This table gathers effective hole mass, band gap and effective electron mass for 6 crystals that contain chlorine. All of them came from r2SCAN+rVV10 calculations run in VASP 6.6.1. All crystal structures had been relaxed beforehand using r2SCAN+D3(BJ).

```json
[
  {"crystal": "BiCl (C2/m)", "hole mass (mₑ)": 0.319, "band gap (eV)": 0.7, "electron mass (mₑ)": 0.205},
  {"crystal": "C8NCl4 (P-1)", "hole mass (mₑ)": 5.463, "band gap (eV)": 1.2, "electron mass (mₑ)": 3.659},
  {"crystal": "SbSCl (Pnma)", "hole mass (mₑ)": 0.680, "band gap (eV)": 1.8, "electron mass (mₑ)": 0.655},
  {"crystal": "K2CdCl2F2 (P4/mmm)", "hole mass (mₑ)": 1.151, "band gap (eV)": 4.0, "electron mass (mₑ)": 0.487},
  {"crystal": "Be2Br3Cl (Cm)", "hole mass (mₑ)": 3.204, "band gap (eV)": 6.1, "electron mass (mₑ)": 0.554},
  {"crystal": "Be2BrCl3 (Cm)", "hole mass (mₑ)": 3.491, "band gap (eV)": 6.6, "electron mass (mₑ)": 0.596}
]
```

- Among these crystals, C8NCl4 had the largest effective hole mass, at 5.463 mₑ, and BiCl the smallest, at 0.319 mₑ.
- Broadly, the crystals with the larger effective hole masses were also those with the larger effective electron masses.
- The tendency did not hold for Be2Br3Cl and SbSCl. Although Be2Br3Cl had the larger effective hole mass, 3.204 mₑ against 0.680 mₑ, its effective electron mass was smaller (0.554 mₑ against 0.655 mₑ).